The values of change in volume per atom and density of states near the Fermi level in the table come from PBEsol calculations in VASP 6.6.1 on 11 aluminium-doped crystals.

```
crystal     crystal structure                                                               defect  change in volume (%)  DOS within 0.4 eV of the Fermi level (states/eV per atom)
Cd                        hcp                                           Al-doped, cell of 36 atoms                   0.0                                                      0.247
InBP2                     R3m                                           Al-doped, cell of 28 atoms                  -1.8                                                      0.101
CoSi2                  I4/mmm  Al-doped, −0.8% biaxial strain in the (001) plane, cell of 24 atoms                   0.8                                                      0.390
NaSn5                 P-42_1m                                           Al-doped, cell of 24 atoms                  -0.9                                                      0.217
RuO2                 P4_2/mnm                                           Al-doped, cell of 24 atoms                  -1.5                                                      0.653
Si5Ge2C3                   Cm                                           Al-doped, cell of 30 atoms                   1.4                                                      0.184
ZnAu2SnTe4              I-42m                                           Al-doped, cell of 32 atoms                  -1.6                                                      0.254
LaIrSi3                  I4mm                                           Al-doped, cell of 25 atoms                   0.8                                                      0.314
IrRuO4                P-42_1m                                           Al-doped, cell of 24 atoms                  -1.4                                                      0.483
Nb2Cr2CN                 P4mm                                           Al-doped, cell of 24 atoms                   1.0                                                      0.549
Zn2AuPtGe2                R3m                                           Al-doped, cell of 24 atoms                  -0.5                                                      0.377
```

We find no clear link between the change in volume per atom and the density of states near the Fermi level in this set. Al-doped RuO2 shows the highest density of states near the Fermi level in the table (0.653 states/eV per atom), while Al-doped InBP2 shows the lowest (0.101 states/eV per atom).